### Band gaps of crystals of space group P3m1 that contain sulfur

Listed below are the band gaps of 11 crystals of space group P3m1 that contain sulfur, as calculated using PW91 and the GPAW code. The crystal structures had previously been relaxed with PBE+D3(BJ). The mean atomic mass was obtained from the formula and not from the calculations.

| crystal | band gap (eV) | mean atomic mass (u) |
|---|---|---|
| HfSeS | 0.533 | 96.51 |
| HfTaVS6 | 0.000 | 66.97 |
| TiSeS | 0.000 | 52.97 |
| ZrSeS | 0.414 | 67.42 |
| W2Mo2Se5S3 | 0.514 | 87.55 |
| GaInSeS | 0.628 | 73.89 |
| Hf2W2Se3S5 | 0.000 | 93.49 |
| W2Mo2Se3S5 | 0.655 | 79.73 |
| Re2W2Se3S5 | 0.000 | 94.78 |
| V2W2Se3S5 | 0.000 | 72.23 |
| ScGaS3 | 1.275 | 42.17 |

Replacing one element by the next member of its group raises the band gap each time: TiSeS 0.000 eV, ZrSeS 0.414 eV, HfSeS 0.533 eV. We find no systematic dependence of the mean atomic mass on the band gap among these crystals.